# Data set of point defects in crystals that contain germanium: maximum atomic spin moment and gap between filled and empty levels

Each row of the table is one of 10 point defects in crystals that contain germanium, and the columns give its maximum atomic spin moment and gap between filled and empty levels. The numbers were calculated in VASP 6.6.1 with LAK. The atomic positions and cell shapes were taken from a prior relaxation with r2SCAN.

<table>
<tr><th>crystal</th><th>crystal structure</th><th>defect</th><th>max. spin moment of an atom (μB)</th><th>gap between filled and empty levels (eV)</th></tr>
<tr><td>ZnGeN2</td><td>R3m</td><td>Ge vacancy, cell of 27 atoms</td><td>0.9</td><td>0.000</td></tr>
<tr><td>Si5GeN8</td><td>Pm</td><td>Si vacancy (site 2 of 5), cell of 27 atoms</td><td>0.8</td><td>0.000</td></tr>
<tr><td>Si3Ge3N8</td><td>Cc</td><td>Ge vacancy (site 1 of 3), cell of 27 atoms</td><td>0.7</td><td>0.777</td></tr>
<tr><td>GeSn3O8</td><td>Immm</td><td>Sn vacancy (site 2 of 2), cell of 23 atoms</td><td>0.7</td><td>0.067</td></tr>
<tr><td>ZrHfTiGeO8</td><td>I-4</td><td>Cu interstitial, cell of 25 atoms</td><td>0.8</td><td>0.324</td></tr>
<tr><td>Hf2GeSnO6</td><td>–</td><td>Nb-doped, sheet, cell of 30 atoms</td><td>0.8</td><td>0.000</td></tr>
<tr><td>GeO2</td><td>Pbcn</td><td>Co-doped, cell of 24 atoms</td><td>3.3</td><td>0.591</td></tr>
<tr><td>Si11Ge3</td><td>Cm</td><td>Ge vacancy (site 3 of 3), cell of 55 atoms</td><td>0.0</td><td>0.294</td></tr>
<tr><td>ZnGeP2</td><td>I-42d</td><td>P vacancy, cell of 31 atoms</td><td>0.2</td><td>0.115</td></tr>
<tr><td>TiSi2GeO8</td><td>Immm</td><td>P-doped, cell of 36 atoms</td><td>0.4</td><td>0.435</td></tr>
</table>

The maximum atomic spin moment and the gap between filled and empty levels do not follow each other in any clear way here.